Calculated values of mean nearest-neighbour distance, ionisation energy, electron affinity and surface energy for films that contain selenium

In the following table you will find 10 films that contain selenium together with their mean nearest-neighbour distance, ionisation energy, electron affinity and surface energy. All of these numbers were calculated with PBEsol in VASP.

| crystal | crystal structure | film | mean nearest-neighbour distance (Å) | ionisation energy (eV) | electron affinity (eV) | surface energy (J/m²) |
|---|---|---|---|---|---|---|
| BaSe(001) | rock salt | 13.1 Å | 3.23 | 4.25 | 2.50 | 0.33 |
| Sn2SeS(11-20) | R-3m | 8.3 Å | 2.67 | 4.55 | 3.82 | 0.28 |
| MgPbSe2(11-20) | R-3m | 4.1 Å | 2.62 | 5.29 | 3.05 | 0.30 |
| ZnCd4Te4Se(11-20) | R3m | 6.7 Å | 2.67 | 5.32 | 3.83 | 0.29 |
| Zn3Hg2SeS4(010) | Imm2 | 4.0 Å | 2.31 | 5.37 | 3.81 | 0.29 |
| CdHgSeS(11-20) | R3m | 6.4 Å | 2.52 | 5.57 | 4.46 | 0.31 |
| Zn4CdSe5(100) | I-4m2 | 8.1 Å | 2.42 | 5.63 | 3.98 | 0.38 |
| Cd3Se2S(010) | Cmc2_1 | 3.7 Å | 2.50 | 5.66 | 3.84 | 0.28 |
| ZnCdSe2(010) | Cm | 4.1 Å | 2.42 | 5.96 | 3.57 | 0.28 |
| ZnBeCdSe3(11-20) | P3m1 | 4.0 Å | 2.29 | 6.01 | 3.49 | 0.26 |

As a tendency, the mean nearest-neighbour distance falls as the ionisation energy rises in this table. Compare Cd3Se2S(010) with Zn3Hg2SeS4(010). Although Cd3Se2S(010) has the higher ionisation energy, 5.66 eV against 5.37 eV, its mean nearest-neighbour distance of 2.50 Å is larger than that of Zn3Hg2SeS4(010), 2.31 Å. The 6 crystals that contain cadmium have a mean ionisation energy of 5.69 eV, the others one of 4.87 eV. The ionisation energy ranges from 4.25 eV for BaSe(001) to 6.01 eV for ZnBeCdSe3(11-20).